### Calculated density, basal-plane Drude plasma energy and Young's modulus of crystals of space group P4/mmm that contain tungsten

This table lists 14 crystals of space group P4/mmm that contain tungsten with their density, basal-plane Drude plasma energy and Young's modulus. All values were calculated with PBEsol in VASP 6.6.1.

```
crystal	density (g/cm³)	basal-plane Drude plasma energy (eV)	Young's modulus (GPa)
Ti3Al2W	6.7	3.17	171
Ti3Zn2W	8.3	4.09	159
Ti3Cu2W	8.6	4.38	137
VWSi2Ge2	8.8	3.77	362
Ti2InW	9.6	3.97	185
Ti2NiW	9.8	5.12	164
Ti3Ru2W	10.0	6.14	258
TaWSi2Ge2	10.7	4.43	368
WMo3	12.7	7.99	353
TaNbW2	16.1	8.16	228
Ta3Ru2W	16.2	4.32	252
NbW3	16.7	7.26	339
TaW2Mo	16.7	6.94	333
CuIr2W	18.9	7.83	360
```

Of all entries, CuIr2W has the highest density (18.9 g/cm³) and Ti3Al2W the lowest (6.7 g/cm³). Sorting by basal-plane Drude plasma energy brings out a trend: the density is mostly higher where the basal-plane Drude plasma energy is higher, even if not in every case. One exception is Ti3Ru2W: its basal-plane Drude plasma energy is higher than that of Ta3Ru2W (6.14 eV against 4.32 eV), yet its density is lower, at 10.0 g/cm³ against 16.2 g/cm³. Averaged over the 6 crystals that contain titanium, the density is 8.8 g/cm³, against 14.6 g/cm³ for the rest.